**Worked example: mean nearest-neighbour distance and effective hole mass of crystals that contain lanthanum**

The values in the table are not measured but calculated: mean nearest-neighbour distance and effective hole mass for 20 crystals that contain lanthanum, obtained with PBEsol in VASP 6.6.1.

```
crystal      structure  mean nearest-neighbour distance (Å)  hole mass (mₑ)
LaInTeSe           R3m                               3.1117            0.23
NaLaMg4P4         P2/m                               2.6403            0.36
LaSc3Se6          Imm2                               2.6546            0.43
CsLaTe2           R-3m                               3.3582            0.46
LaMg2TaN4        I-4m2                               2.1767            0.57
LaScO3            R-3c                               2.1344            0.81
LaYBr6             P-6                               2.9812            0.82
La8SeS7O4           Pm                               2.5622            0.94
LaYH6O6            P-6                               1.1916            0.99
NaLaSe2           R-3m                               3.0048            1.14
La2ScInO6       P2_1/c                               2.1562            1.16
KLaHf2O6         I-42m                               2.1734            1.24
LaGdO3            P3m1                               2.3350            1.26
LaTaO4            Cmmm                               2.0492            1.30
LaTi2AgO6       P4/mmm                               2.0778            1.43
La4ZrSi2O12        R-3                               1.9583            1.48
LaYBe2O5            Cc                               1.7732            1.53
La2LuYO6            Pm                               2.2686            1.81
LaYNb2O8            P2                               1.9803            1.86
KLaGeO4         P4/nmm                               2.1045            1.91
```

In this set, no crystal has a mean nearest-neighbour distance above that of CsLaTe2 (3.3582 Å), and none has one below that of LaYH6O6 (1.1916 Å). Here the effective hole mass and the mean nearest-neighbour distance tend to move in opposite directions. Check La2LuYO6 and LaYH6O6 for yourself. La2LuYO6 has the larger effective hole mass (1.81 mₑ, against 0.99 mₑ for LaYH6O6), yet its mean nearest-neighbour distance (2.2686 Å) is larger than that of LaYH6O6 (1.1916 Å).